This section reports calculated defect formation energy, maximum gap near the Fermi level and maximum shift of a host atom for 10 hydrogen interstitials in crystals that contain oxygen. All values come from r2SCAN calculations carried out in VASP.

| crystal | crystal structure | defect | defect formation energy (eV) | max. gap near the Fermi level (eV) | max. shift of a host atom (Å) |
|---|---|---|---|---|---|
| Ba2ZrSnO6 | P4/mmm | H interstitial, cell of 31 atoms | 2.97 | 3.74 | 0.2 |
| Sc2AlInO6 | R3 | H interstitial, cell of 41 atoms | 2.71 | 3.96 | 0.3 |
| Ga2CdO4 | spinel | H interstitial, cell of 29 atoms | 1.86 | 2.15 | 0.4 |
| GeSnO4 | Cmmm | H interstitial, cell of 25 atoms | 1.35 | 1.88 | 0.2 |
| NbAlPb2O6 | Pmm2 | H interstitial, cell of 31 atoms | 1.33 | 1.58 | 0.2 |
| TiCd2SnO6 | R3 | H interstitial, cell of 41 atoms | 1.17 | 2.71 | 0.4 |
| GeSn3O8 | Pmmm | H interstitial, cell of 25 atoms | 0.94 | 1.67 | 0.3 |
| Mg2Zn2CdO5 | R3m | H interstitial, cell of 31 atoms | 0.39 | 1.02 | 0.4 |
| SnO2 | I-42d | H interstitial, cell of 25 atoms | 0.33 | 2.68 | 0.2 |
| Au2O3 | Fdd2 | H interstitial, cell of 31 atoms | −0.42 | 1.01 | 0.1 |

The defect formation energy and the maximum gap near the Fermi level broadly rise together: entries whose defect formation energy is higher mostly have a maximum gap near the Fermi level that is larger too. An exception is the H interstitial in NbAlPb2O6 compared with the H interstitial in SnO2: although the defect formation energy of the H interstitial in NbAlPb2O6 is higher (1.33 eV against 0.33 eV), its maximum gap near the Fermi level is smaller (1.58 eV against 2.68 eV). In terms of defect formation energy, the H interstitial in Ba2ZrSnO6 (2.97 eV) and the H interstitial in Au2O3 (−0.42 eV) mark the two ends of the range.

All defects are taken as neutral, with energies referred to exchange of atoms with the pure elements.